### Crystals that contain nitrogen, calculated formation energy and mean nearest-neighbour distance

CP2K calculations with PBE+D3(BJ) gave the formation energy and mean nearest-neighbour distance of the 16 crystals that contain nitrogen set out in the table. The mean atomic mass is not a calculated result. It follows directly from the formula.

```
crystal    structure  formation energy (eV/atom)  mean nearest-neighbour distance (Å)  mean atomic mass (u)
GaInSbN         P3m1                        0.11                                2.206                  80.1
ZnHgNCl         P3m1                        0.11                                2.143                  78.9
CdAgN       P6_3/mmc                        0.83                                2.452                  78.1
In5AsP3N          P1                       -0.09                                2.423                  75.6
AlIn2SbN2       P3m1                       -0.30                                2.153                  67.7
Sr2NCl          R-3m                       -1.59                                2.736                  56.2
AgS2N           Imm2                        0.43                                1.784                  46.5
InBPN            R3m                       -0.22                                1.817                  42.7
AlGa3P2N2       P3m1                       -0.38                                2.074                  40.8
Ge3N4          I-43d                       -0.07                                1.863                  39.1
LiSnNO        Pca2_1                       -0.94                                1.990                  38.9
Cu2HN            R3m                        0.59                                1.523                  35.5
ZnSiN2         P-6m2                        0.35                                1.819                  30.4
AlN        NiAs type                       -1.28                                2.032                  20.5
AlN         P6_3/mmc                       -1.45                                1.898                  20.5
Na2LiN3O6       Imm2                       -0.91                                1.553                  15.9
```

Where the mean atomic mass is higher, the mean nearest-neighbour distance is mostly larger as well, though not in every case. Compare AgS2N and AlN (NiAs type). Although AgS2N has the higher mean atomic mass (46.5 u, with 20.5 u for AlN (NiAs type)), its mean nearest-neighbour distance is smaller, at 1.784 Å against 2.032 Å. Another pair that goes against the trend is ZnHgNCl and Sr2NCl. The mean atomic mass of ZnHgNCl is higher (78.9 u vs 56.2 u), but its mean nearest-neighbour distance of 2.143 Å is smaller than the 2.736 Å of Sr2NCl.